For 15 point defects in crystals that contain silicon, maximum shift of a host atom, outward shift of the neighbours and defect formation energy were calculated with MACE-MPA-0, using MACE.

```
crystal   crystal structure                                                    defect  max. shift of a host atom (Å)  mean outward shift of neighbours (Å)  defect formation energy (eV)
Si4Ge3C               P-43m                               C vacancy, cell of 31 atoms                          1.748                                -0.231                         0.084
SiGeO4                  I-4                              Si vacancy, cell of 29 atoms                          0.943                                -0.251                        12.489
Si3SnO8                Cmmm  O vacancy (next to 1 O, 2 Si and 1 Sn), cell of 23 atoms                          0.836                                -0.232                         4.037
Si3Ge4Sn                R3m                              Sn vacancy, cell of 31 atoms                          0.558                                -0.430                         1.137
Si3Ge                  R-3m               Si vacancy (next to 4 Si), cell of 31 atoms                          0.409                                -0.238                         2.663
Si                     Cmcm                Si vacancy (site 1 of 3), cell of 59 atoms                          0.362                                -0.234                         2.443
SiGe               P6_3/mmc                              Ge vacancy, cell of 31 atoms                          0.300                                -0.234                         2.583
SiGe5N8                  Pm                Ge vacancy (site 4 of 5), cell of 41 atoms                          0.248                                -0.033                         8.389
Al2SiO5                Pnma                O vacancy (next to 1 Si), cell of 31 atoms                          0.217                                -0.216                         6.788
ZrTiSi2              Pmc2_1                              Zr vacancy, cell of 31 atoms                          0.183                                -0.107                         3.508
NiPtSi2                P4mm                              Ni vacancy, cell of 31 atoms                          0.166                                -0.016                         1.460
Mg2Si          antifluorite                              Mg vacancy, cell of 23 atoms                          0.152                                 0.053                         1.116
CoNi3Si8              Pm-3m                       Co-on-Si antisite, cell of 24 atoms                          0.116                                 0.069                         0.262
WMoSi4               P4/mmm                       Si-on-Mo antisite, cell of 24 atoms                          0.049                                 0.042                         4.848
TiTaSi4                Amm2                       Ta-on-Ti antisite, cell of 30 atoms                          0.040                                 0.027                         0.628
```

A smaller outward shift of the neighbours is mostly found in crystals whose maximum shift of a host atom is larger. The trend fails for the C vacancy in Si4Ge3C against the Si vacancy in Si3Ge. Maximum shift of a host atom: 1.748 Å and 0.409 Å. Outward shift of the neighbours: -0.231 Å and -0.238 Å. So the C vacancy in Si4Ge3C has the larger maximum shift of a host atom, yet its outward shift of the neighbours is larger. 6 crystals here contain germanium. Their outward shift of the neighbours averages -0.236 Å, against -0.068 Å for the others. The defects carry no charge. Atoms removed or added are exchanged with the pure elements.